The values of maximum zone-centre phonon frequency without LO shift and band gap below were calculated, not measured. They cover 8 crystals of space group Pmm2 and were obtained with PBE in VASP 6.6.1.

| crystal | max. phonon at Γ, no LO shift (cm⁻¹) | band gap (eV) |
|---|---|---|
| CaMgAsBr | 333.39 | 1.011 |
| YScAl2N4 | 684.15 | 0.831 |
| Cd4SeS3 | 273.58 | 0.810 |
| Si7Ge | 494.01 | 0.540 |
| InBAsP | 589.15 | 0.000 |
| ZrAl2Sn | 244.82 | 0.000 |
| NiIrW2 | 220.73 | 0.000 |
| GaBSbAs | 545.55 | 0.000 |

The band gap and the maximum zone-centre phonon frequency without LO shift show no clear relation in this table.

Band gaps calculated with PBE are usually smaller than measured ones.